**Calculated volume per atom and density of elemental crystals**

Calculations with PBE in the unnamed code gave the volume per atom and density listed here for 9 elemental crystals.

```
crystal,structure,volume per atom (Å³),density (g/cm³)
Rb,P6_3/mmc,91.5,1.551
Sc,diamond,35.6,2.095
Ba,Pm-3m,61.5,3.705
As,Im-3m,23.6,5.265
Te,Cmce,36.1,5.873
V,P-6m2,13.9,6.105
Mn,bcc,10.9,8.339
Mn,P6/mmm,10.8,8.463
Bi,P4/mmm,35.3,9.833
```

Of all entries, the density was highest for Bi (9.833 g/cm³) and lowest for Rb (1.551 g/cm³). A higher density tended to go with a smaller volume per atom. A counterexample was Bi compared with V. Its density of 9.833 g/cm³ exceeded the 6.105 g/cm³ of V, but its volume per atom of 35.3 Å³ was larger than the 13.9 Å³ of V. The higher density of Bi came from its heavier atoms: the mean atomic mass was 209 u, compared with 51 u for V. This outweighed its larger volume per atom.